Calculated volume per atom and maximum atomic spin moment of crystals of three elements

For 10 crystals of three elements I have computed the volume per atom and maximum atomic spin moment with PBE, using VASP. The results are collected in the table below.

| crystal | structure | volume per atom (Å³) | max. spin moment of an atom (μB) |
|---|---|---|---|
| Ni2Hg3P10 | R3m | 19.1 | 0.00 |
| BaTiO2 | R3m | 18.4 | 0.31 |
| MnCr5Sb3 | Imm2 | 17.6 | 3.67 |
| Cu2NCl | P4_2 | 16.9 | 0.36 |
| Hf4Co4Si7 | I4/mmm | 13.9 | 0.00 |
| HfNiP | Pnma | 13.9 | 0.00 |
| LaFe9P5 | P6_3/mmc | 13.0 | 1.75 |
| Mn3Ni3Ge2 | Amm2 | 12.0 | 2.24 |
| Ni21Sn2B6 | Fm-3m | 10.2 | 0.17 |
| Co2NiC | I-42m | 9.0 | 1.45 |

I can see no clear relation between volume per atom and maximum atomic spin moment in this table.